For 10 crystals of space group R3m, minimum direct gaps were calculated with PBE0@PBE in GPAW, and the table gives the results. Structures come from an earlier relaxation with PBE. The mean atomic mass is not a calculated result but follows from the formula.

| crystal | minimum direct gap (eV) | mean atomic mass (u) |
|---|---|---|
| BiSb | 0.96 | 165.37 |
| GeSnTeSe | 1.09 | 99.48 |
| AlInAs2 | 1.67 | 72.91 |
| MgCdTeS | 2.13 | 74.09 |
| NbAu3Se3S | 2.35 | 119.10 |
| Sn4SeS7 | 2.46 | 64.85 |
| SnPbO2 | 2.58 | 89.48 |
| ZnSiN2 | 2.72 | 30.37 |
| LiBS2 | 2.86 | 20.47 |
| Ge2SiN4 | 3.76 | 32.77 |

A higher mean atomic mass tends to go with a smaller minimum direct gap, with some exceptions. The tendency fails for NbAu3Se3S and AlInAs2: mean atomic mass 119.10 u against 72.91 u, minimum direct gap 2.35 eV against 1.67 eV. The crystal with the higher mean atomic mass, NbAu3Se3S, has the larger minimum direct gap.

Some of these crystals exist only on paper, and calculations like these do not tell whether all of them can be made.